**Table of calculated density of states near the Fermi level and formation energy: crystals of four elements**

The table below lists the density of states near the Fermi level and formation energy of 14 crystals of four elements. All values were calculated with r2SCAN in the unnamed plane-wave code.

```
crystal     structure  DOS within 0.2 eV of the Fermi level (states/eV per atom)  formation energy (eV/atom)
ZrHfCN           P3m1                                                        0.3                      −1.371
LuNiBC         P4/nmm                                                        0.2                      −0.675
AlGa2AsN2        Imm2                                                        0.0                      −0.530
Sc4Zn2CuIr       R-3m                                                        0.5                      −0.591
InNiPdSb       Pmn2_1                                                        0.3                      −0.317
ZrTa2MoSi2       Fmm2                                                        0.6                      −0.556
V2CrWN2          P4mm                                                        0.5                      −0.749
Ta2NbSiC4        P3m1                                                        0.3                      −0.100
Zr2TaMoSi4       Pmm2                                                        0.5                      −0.397
Ba2TiMoO6       Fm-3m                                                        0.3                      −3.016
In4PIO4          C2/m                                                        0.3                      −1.130
WMoGeC           P3m1                                                        0.3                       0.074
Cs2AuAsI6      P4/mmm                                                        0.3                      −0.928
RhIrWMo          Pmmm                                                        0.5                      −0.248
```

The highest formation energy in the table belongs to WMoGeC (0.074 eV/atom), and the lowest belongs to Ba2TiMoO6 (−3.016 eV/atom). There is no clear connection between the density of states near the Fermi level and the formation energy of these crystals.